Gallium vacancies: maximum atomic spin moment and maximum gap near the Fermi level

This memo covers 12 gallium vacancies. For each, maximum atomic spin moment and maximum gap near the Fermi level were calculated with PBE, using VASP 6.6.1.

| crystal | crystal structure | defect | max. spin moment of an atom (μB) | max. gap near the Fermi level (eV) |
|---|---|---|---|---|
| GaBO3 | R-3c | Ga vacancy, cell of 39 atoms | 0.259 | 3.9 |
| AlGaO3 | C2/m | Ga vacancy, cell of 29 atoms | 0.495 | 3.3 |
| ScGaO3 | Cm | Ga vacancy (6-fold site), cell of 29 atoms | 0.554 | 3.1 |
| ScGaCu2O4 | P-3m1 | Ga vacancy, cell of 31 atoms | 0.226 | 1.6 |
| Ga3InO6 | Cm | Ga vacancy (site 3 of 3), cell of 29 atoms | 0.625 | 1.4 |
| Ga2SeS | – | Ga vacancy (next to 1 Ga and 3 Se), sheet, cell of 35 atoms | 0.190 | 1.4 |
| GaIn3O6 | R3 | Ga vacancy, cell of 39 atoms | 0.330 | 1.2 |
| GaInSe2 | – | Ga vacancy, sheet, cell of 31 atoms | 0.039 | 1.2 |
| Sc2GaN3 | P3m1 | Ga vacancy (site 1 of 2), cell of 35 atoms | 0.531 | 1.1 |
| AlGa3S6 | Cm | Ga vacancy (site 3 of 3), cell of 29 atoms | 0.223 | 0.8 |
| AlGa6InN8 | P-42m | Ga vacancy (site 1 of 3), cell of 31 atoms | 0.451 | 0.4 |
| YGa9In2N12 | P1 | Ga vacancy (site 4 of 9), cell of 23 atoms | 0.483 | 0.3 |

The maximum gap near the Fermi level ranges from 0.3 eV for the Ga vacancy in YGa9In2N12 to 3.9 eV for the Ga vacancy in GaBO3. No clear link between the maximum gap near the Fermi level and the maximum atomic spin moment appears in these results.